### Crystals of two elements and their computed mean nearest-neighbour distance and minimum direct gap

Using GPAW with revPBE, the mean nearest-neighbour distance and minimum direct gap were calculated for 9 crystals of two elements, and the table below presents them side by side. Unlike the other columns, the mean atomic mass is not computed from the calculations. It is fixed by the formula alone.

<table>
<tr><th>crystal</th><th>structure</th><th>mean nearest-neighbour distance (Å)</th><th>mean atomic mass (u)</th><th>minimum direct gap (eV)</th></tr>
<tr><td>InP</td><td>zinc blende</td><td>2.5946</td><td>72.9</td><td>0.4</td></tr>
<tr><td>SrF2</td><td>fluorite</td><td>2.5716</td><td>41.9</td><td>6.9</td></tr>
<tr><td>AlAs</td><td>wurtzite</td><td>2.4946</td><td>51.0</td><td>1.7</td></tr>
<tr><td>Si3Ge</td><td>Imm2</td><td>2.3949</td><td>39.2</td><td>0.6</td></tr>
<tr><td>ZrO2</td><td>fluorite</td><td>2.2196</td><td>41.1</td><td>3.8</td></tr>
<tr><td>SnC</td><td>zinc blende</td><td>2.2112</td><td>65.4</td><td>0.5</td></tr>
<tr><td>MgF2</td><td>fluorite</td><td>2.1870</td><td>20.8</td><td>6.8</td></tr>
<tr><td>SnO2</td><td>I4_1/amd</td><td>2.0935</td><td>50.2</td><td>1.7</td></tr>
<tr><td>TiO2</td><td>Fd-3m</td><td>1.8286</td><td>26.6</td><td>3.2</td></tr>
</table>

Crystals with a larger minimum direct gap tend to have a lower mean atomic mass, although this is a tendency rather than a strict rule. A counterexample is provided by SrF2, whose minimum direct gap of 6.9 eV is larger than the 3.2 eV of TiO2, while its mean atomic mass (41.9 u) is nevertheless higher than the 26.6 u of TiO2. Of all the crystals in the table, SrF2 has the largest minimum direct gap, at 6.9 eV, whereas InP has the smallest minimum direct gap, at 0.4 eV.